**Crystals of space group P-43m and their mean nearest-neighbour distance and formation energy**

Below are the mean nearest-neighbour distance and formation energy of 13 crystals of space group P-43m. All values were calculated with rSCAN using VASP. These calculations don't settle whether each crystal can be made. A few of them exist only on paper so far.

```
crystal      mean nearest-neighbour distance (Å)  formation energy (eV/atom)
LiBF4                                     1.4905                      -3.139
Ga4SbAs3                                  2.4956                      -0.374
In7Au4Pd                                  2.8139                      -0.245
Al4Sb3As                                  2.5709                      -0.339
Na2Cd3Te4                                 2.9191                      -0.690
Ta4Fe4Bi3Sb                               2.5908                       0.139
Ti4PdPt3Si4                               2.5310                      -0.948
AlB3N4                                    1.6357                      -1.152
InAu4Pd7                                  2.6606                       0.192
Ti4PdPt3Sn4                               2.6624                      -0.854
LiGaF4                                    1.7924                      -2.908
Al3GaP4                                   2.3650                      -0.703
LiAlF4                                    1.7137                      -3.569
```

Where the mean nearest-neighbour distance is larger, the formation energy is usually higher too. A case that breaks the pattern is Na2Cd3Te4 next to Ta4Fe4Bi3Sb. Its mean nearest-neighbour distance is larger, 2.9191 Å compared with 2.5908 Å, and still its formation energy is lower, -0.690 eV/atom compared with 0.139 eV/atom. The mean nearest-neighbour distance grows steadily along LiBF4 1.4905 Å, LiAlF4 1.7137 Å, LiGaF4 1.7924 Å, where only one element moves down its group.